# Calculated maximum zone-centre phonon frequency without LO shift and volume per atom for crystals that contain aluminium

Here we look at 11 crystals that contain aluminium. The table shows their maximum zone-centre phonon frequency without LO shift and volume per atom. We calculated these values with optB88-vdW, using CP2K.

| crystal | structure | max. phonon at Γ, no LO shift (cm⁻¹) | volume per atom (Å³) |
|---|---|---|---|
| Li2AlPt | F-43m | 440.2 | 13.911 |
| AlAsN2 | P3m1 | 808.7 | 14.142 |
| TiAl2 | Cmmm | 335.4 | 15.968 |
| AlGa2As2P | I-4m2 | 379.9 | 22.870 |
| AlIn | R-3m | 176.7 | 23.257 |
| BaAl4 | I4/mmm | 315.2 | 24.056 |
| Al2TeSe2 | R3m | 338.9 | 24.324 |
| AlGaSbAs | Pmm2 | 333.2 | 26.997 |
| La2AlSi | Amm2 | 312.3 | 27.715 |
| AlInBiAs | P3m1 | 325.6 | 31.692 |
| AlGaIn2Sb4 | Pm | 289.2 | 33.508 |

There is a tendency in the table. Crystals with a higher maximum zone-centre phonon frequency without LO shift generally show a smaller volume per atom. It holds for most crystals, but not necessarily for all. The trend has exceptions, and AlInBiAs and AlIn are one example. AlInBiAs has a higher maximum zone-centre phonon frequency without LO shift than AlIn (325.6 cm⁻¹ versus 176.7 cm⁻¹). Still, the volume per atom of AlInBiAs is larger (31.692 Å³ versus 23.257 Å³).